Computed change in volume per atom and distance to the site's neighbours of point defects in crystals that contain aluminium

The table holds calculated change in volume per atom and distance to the site's neighbours. It covers 11 point defects in crystals that contain aluminium. The method is PET-OMat-S, and the program is UPET.

| crystal | crystal structure | defect | change in volume (%) | mean distance to neighbours (Å) |
|---|---|---|---|---|
| Al4Cu | I4/mmm | 5% Ge | 0.662 | 2.80 |
| CrAl2FeCo4 | R-3m | 25% Cd | 3.235 | 2.59 |
| Al4BAs5 | R3m | Mg-doped, cell of 30 atoms | 0.889 | 2.55 |
| Al2Ga3InP6 | Pmm2 | Cd-doped, cell of 24 atoms | 1.891 | 2.55 |
| Al5SbAs3P | R3m | Ge-doped, cell of 40 atoms | 0.193 | 2.44 |
| Al4SnO8 | C2/m | 25% Pb | 14.411 | 2.38 |
| Al2PN | R3m | 6.25% S | 0.027 | 2.33 |
| AlIn3N4 | P-43m | Pb-doped, cell of 32 atoms | 3.677 | 2.24 |
| Al5Ga2InN8 | P-42m | Sn-doped, cell of 32 atoms | 2.365 | 2.06 |
| GaAlN2 | P-4m2 | 25% O | 3.150 | 1.95 |
| Al2O3 | C2/m | 5.56% N | 0.905 | 1.86 |

In this table, distance to the site's neighbours and change in volume per atom show no clear relation. The change in volume per atom ranges from 0.027 % for Al2PN with 6.25% S to 14.411 % for Al4SnO8 with 25% Pb.